## Crystals that contain sulfur: mean nearest-neighbour distance, density and formation energy

Using VASP and PBEsol, I worked out the mean nearest-neighbour distance, density and formation energy of 13 crystals that contain sulfur. The results are gathered in the table. Unlike the other values, the mean atomic mass comes straight from the chemical formula.

| crystal | structure | mean nearest-neighbour distance (Å) | density (g/cm³) | mean atomic mass (u) | formation energy (eV/atom) |
|---|---|---|---|---|---|
| Pd2TeSeS2 | P2_1 | 2.34 | 6.495 | 80.59 | -0.283 |
| Ag4GeSe2S2 | P-42_1m | 2.44 | 6.383 | 80.69 | -0.052 |
| MgZn2Hg2Te3S2 | Pm | 2.58 | 5.992 | 100.32 | -0.405 |
| Ge4SnTe2S3 | R3m | 2.71 | 5.521 | 76.06 | -0.209 |
| Zn2Cd2TeSe2S | R3m | 2.49 | 5.410 | 84.15 | -0.526 |
| Zn3Cd2HgS6 | P3m1 | 2.40 | 5.109 | 67.83 | -0.607 |
| MgCd5Se3S3 | P3m1 | 2.54 | 4.866 | 76.62 | -0.704 |
| Cs2CoS2 | Ibam | 2.70 | 4.349 | 77.77 | -0.786 |
| CsKZnS2O6 | R3m | 1.86 | 3.918 | 36.14 | -1.636 |
| Ca3MnReS7 | I4mm | 2.42 | 3.897 | 48.82 | -1.018 |
| NaGaTeS | R3m | 2.41 | 3.549 | 63.09 | -0.652 |
| ZnAl2S4 | spinel | 2.34 | 3.314 | 35.37 | -1.072 |
| SiS2 | C2 | 2.14 | 1.992 | 30.74 | -0.521 |

Pd2TeSeS2 has the highest density here (6.495 g/cm³), while SiS2 sits at the other end with 1.992 g/cm³. I see a general tendency for the mean atomic mass to be higher when the density is higher. It is a tendency, not a law.

The tendency does not hold for Pd2TeSeS2 compared with MgZn2Hg2Te3S2. Although the density of Pd2TeSeS2 is higher (6.495 g/cm³ against 5.992 g/cm³), its mean atomic mass, 80.59 u, is lower than the 100.32 u of MgZn2Hg2Te3S2. The lower density of MgZn2Hg2Te3S2 compared with Pd2TeSeS2 comes down to volume alone. Its atoms are heavier, but they also take up more room, 27.801 Å³ per atom against 20.603 Å³. Dividing mean atomic mass by volume per atom gives the density, and the larger volume tips the balance. Ge4SnTe2S3 and Cs2CoS2 also go against the trend. With 5.521 g/cm³, the density of Ge4SnTe2S3 is higher than the 4.349 g/cm³ of Cs2CoS2, but its mean atomic mass is lower, at 76.06 u compared with 77.77 u. The atoms of Cs2CoS2 are heavier on average, yet it is less dense than Ge4SnTe2S3. The reason is that they take up more room: 29.698 Å³ per atom against 22.875 Å³. Density is the mean atomic mass divided by the volume per atom, so the extra volume more than cancels the extra mass. Averaging the density gives 5.788 g/cm³ for the 4 crystals that contain selenium and 4.182 g/cm³ for all the others.